# Table: distance to the site's neighbours and change in volume per atom for point defects in crystals that contain lithium

The table below lists the distance to the site's neighbours and change in volume per atom of 10 point defects in crystals that contain lithium, all calculated with MACE-MPA-0+D3(BJ) in MACE.

```
crystal    crystal structure                                          defect  mean distance to neighbours (Å)  change in volume (%)
Li2Si2O5                Ccc2                       B-doped, cell of 36 atoms                           1.4915                -1.745
Li2AlGaO4             C222_1                      Si-doped, cell of 32 atoms                           1.6616                -1.420
LiNbZnO4              P4_122                      Ti-doped, cell of 28 atoms                           2.0046                -1.351
LiF                   I4/mmm  25% O, −1.6% biaxial strain in the (001) plane                           1.9964                 0.811
LiO                 P6_3/mmc                      Mg-doped, cell of 32 atoms                           1.9972                 1.238
LiMgP                  P-62m                                        5.56% Te                           2.8284                 1.995
Li3Sb               P6_3/mmc                                        16.7% Mg                           2.9147                 4.111
LiAlO2              P4_12_12                                          25% Zn                           2.0800                 4.298
LiGaS2                   R3m                      Pb-doped, cell of 28 atoms                           2.7588                 4.841
LiVO3                    R-3                                        12.5% Pb                           2.3853                 7.197
```

On the whole, the distance to the site's neighbours and the change in volume per atom go up together: a larger distance to the site's neighbours tends to come with a larger change in volume per atom. Li3Sb with 16.7% Mg and LiVO3 with 12.5% Pb do not follow this. The distance to the site's neighbours of Li3Sb with 16.7% Mg is larger (2.9147 Å versus 2.3853 Å), but its change in volume per atom of 4.111 % is smaller than the 7.197 % of LiVO3 with 12.5% Pb. LiVO3 with 12.5% Pb comes out with the largest change in volume per atom, at 7.197 %, while B-doped Li2Si2O5 has the smallest change in volume per atom, at -1.745 %.